Calculations with UPET 0.3.1 at the PET-OMat-S level supply the maximum shift of a host atom, outward shift of the neighbours and defect formation energy of the 9 zinc vacancies assembled in the table.

| crystal | crystal structure | defect | max. shift of a host atom (Å) | mean outward shift of neighbours (Å) | defect formation energy (eV) |
|---|---|---|---|---|---|
| ZnNi2Ge | Heusler | Zn vacancy, cell of 31 atoms | 0.049 | 0.0 | 0.733 |
| ZnHg3Te2Se2 | Cm | Zn vacancy, cell of 31 atoms | 0.315 | −0.1 | 1.758 |
| ZnSnAs2 | P3m1 | Zn vacancy, cell of 35 atoms | 0.200 | −0.2 | 2.066 |
| MgZn2Cd3Te6 | P3m1 | Zn vacancy (site 2 of 2), cell of 35 atoms | 0.314 | −0.1 | 2.123 |
| Li2ZnCdP2 | R3m | Zn vacancy, cell of 23 atoms | 0.208 | 0.1 | 2.360 |
| ZnSiN2 | R3m | Zn vacancy, cell of 27 atoms | 0.126 | 0.0 | 3.443 |
| ZnS | wurtzite | Zn vacancy, cell of 35 atoms | 0.050 | 0.0 | 4.058 |
| Mg3Zn2O5 | R-3m | Zn vacancy, cell of 39 atoms | 0.096 | 0.1 | 4.656 |
| MgZnO2 | P3m1 | Zn vacancy, +2% biaxial strain in the (0001) plane, cell of 35 atoms | 0.249 | 0.2 | 5.511 |

Of the crystals in the table, the Zn vacancy in ZnHg3Te2Se2 has the largest maximum shift of a host atom, at 0.315 Å, while the Zn vacancy in ZnNi2Ge has the smallest, at 0.049 Å. No consistent connection between the maximum shift of a host atom and the outward shift of the neighbours emerges from these data.